Below, 7 films that contain tungsten are listed together with their density of states near the Fermi level and surface energy. All values were obtained from calculations with PBE in CP2K.

| crystal | crystal structure | film | DOS within 0.2 eV of the Fermi level (states/eV per atom) | surface energy (J/m²) |
|---|---|---|---|---|
| Nb2WCN2(11-20) | P3m1 | 7.4 Å | 0.555 | 3.092 |
| TaWMo(010) | Fmm2 | 6.9 Å | 0.963 | 2.948 |
| CoWP(001) | Pnma | 13.5 Å | 0.676 | 2.480 |
| VWSi4(100) | C2/m | 15.7 Å | 0.566 | 2.322 |
| TaWSi2Ge2(100) | C2/m | 16.4 Å | 0.485 | 1.720 |
| WP2(010) | Cmc2_1 | 16.7 Å | 0.321 | 1.435 |
| HfWTe8(110) | P422 | 14.0 Å | 0.344 | 0.155 |

Crystals with a higher density of states near the Fermi level tend to have a higher surface energy as well. An exception is formed by CoWP(001) and Nb2WCN2(11-20): CoWP(001) has the higher density of states near the Fermi level (0.676 states/eV per atom against 0.555 states/eV per atom), yet its surface energy is lower (2.480 J/m² against 3.092 J/m²). Among the crystals listed, Nb2WCN2(11-20) has the highest surface energy, at 3.092 J/m², and HfWTe8(110) the lowest, at 0.155 J/m².